# On the elastic constant C44 and shear modulus of crystals of three elements

The following table holds the elastic constant C44 and shear modulus of 18 crystals of three elements. Each value was obtained from a PET-OMat-S calculation in UPET.

```json
[
  {"crystal": "CoNiPt", "structure": "P3m1", "C44 (GPa)": 78.67, "shear modulus (GPa)": 97.3},
  {"crystal": "TiTaRu2", "structure": "Heusler", "C44 (GPa)": 82.87, "shear modulus (GPa)": 73.7},
  {"crystal": "V4CN3", "structure": "Pm-3m", "C44 (GPa)": 127.07, "shear modulus (GPa)": 156.4},
  {"crystal": "Li2P2C", "structure": "I4/mmm", "C44 (GPa)": 2.33, "shear modulus (GPa)": 5.4},
  {"crystal": "Al3Ni2Rh", "structure": "P4/mmm", "C44 (GPa)": 113.68, "shear modulus (GPa)": 78.0},
  {"crystal": "Nb5WSi4", "structure": "P4/mmm", "C44 (GPa)": 3.48, "shear modulus (GPa)": 23.9},
  {"crystal": "Mg3FeS8", "structure": "R-3", "C44 (GPa)": 49.41, "shear modulus (GPa)": 45.9},
  {"crystal": "MnFeCo2", "structure": "P4/mmm", "C44 (GPa)": 115.43, "shear modulus (GPa)": 90.1},
  {"crystal": "Fe5Co3Ni2", "structure": "P4/mmm", "C44 (GPa)": 114.19, "shear modulus (GPa)": 63.5},
  {"crystal": "NbPt2Mo5", "structure": "P-4m2", "C44 (GPa)": 52.14, "shear modulus (GPa)": 75.3},
  {"crystal": "PdPtSi", "structure": "P-62m", "C44 (GPa)": 75.70, "shear modulus (GPa)": 52.1},
  {"crystal": "Li2CdPb", "structure": "Heusler", "C44 (GPa)": 26.97, "shear modulus (GPa)": 12.6},
  {"crystal": "MgCo6Sn6", "structure": "P6/mmm", "C44 (GPa)": 30.01, "shear modulus (GPa)": 49.7},
  {"crystal": "MgCd4Te5", "structure": "I-4m2", "C44 (GPa)": 18.07, "shear modulus (GPa)": 12.8},
  {"crystal": "ScAl5N6", "structure": "P3m1", "C44 (GPa)": 75.10, "shear modulus (GPa)": 92.7},
  {"crystal": "GdLuTe2", "structure": "R-3m", "C44 (GPa)": 46.77, "shear modulus (GPa)": 20.4},
  {"crystal": "CoNiPd2", "structure": "P3m1", "C44 (GPa)": 45.99, "shear modulus (GPa)": 60.1},
  {"crystal": "Ni2SbBr", "structure": "P-4m2", "C44 (GPa)": 10.17, "shear modulus (GPa)": 13.2}
]
```

As a rule, a higher shear modulus goes with a higher elastic constant C44, though the rule need not hold for every pair. ScAl5N6 and Fe5Co3Ni2 form an exception. The shear modulus of ScAl5N6 (92.7 GPa) is higher than that of Fe5Co3Ni2 (63.5 GPa). Even so, the elastic constant C44 of ScAl5N6 (75.10 GPa) is lower than that of Fe5Co3Ni2 (114.19 GPa). At 127.07 GPa, the elastic constant C44 of V4CN3 is the highest in the table. At the other end stands Li2P2C, with 2.33 GPa. Averaged over the 3 crystals that contain iron, the elastic constant C44 is 93.01 GPa. For the remaining crystals the mean is 52.60 GPa.